For this exercise, 6 point defects in crystals that contain carbon were calculated with PBE in VASP 6.6.1, and the table gives their outward shift of the neighbours, maximum gap near the Fermi level and defect formation energy.

```
crystal,crystal structure,defect,mean outward shift of neighbours (Å),max. gap near the Fermi level (eV),defect formation energy (eV)
GeSiC2,R3m,"Si-on-C antisite (site 2 of 2), cell of 28 atoms",0.3,0.4,1.17
Na2PtC2,P-3m1,"Na vacancy, cell of 29 atoms",0.1,0.4,1.95
TiSiC2,P3m1,"C-on-Si antisite (site 1 of 2), cell of 32 atoms",-0.2,1.0,4.63
NaCNO,R3m,"N vacancy, cell of 31 atoms",-0.4,4.2,3.41
SiC,P6_3mc,"Si-on-C antisite (site 1 of 2), +3.6% biaxial strain in the (0001) plane, cell of 32 atoms",0.2,0.8,2.98
Si2SnC3,P3m1,"C-on-Si antisite (site 2 of 2), cell of 24 atoms",-0.2,0.6,4.74
```

On the whole, the outward shift of the neighbours decreases as the maximum gap near the Fermi level increases. A case that runs against it is the Si-on-C antisite in SiC, whose maximum gap near the Fermi level of 0.8 eV exceeds the 0.4 eV of the Na vacancy in Na2PtC2, while its outward shift of the neighbours of 0.2 Å is larger than the value for the Na vacancy in Na2PtC2, 0.1 Å.

We consider neutral defects only, with energies given for atoms exchanged with the pure elements.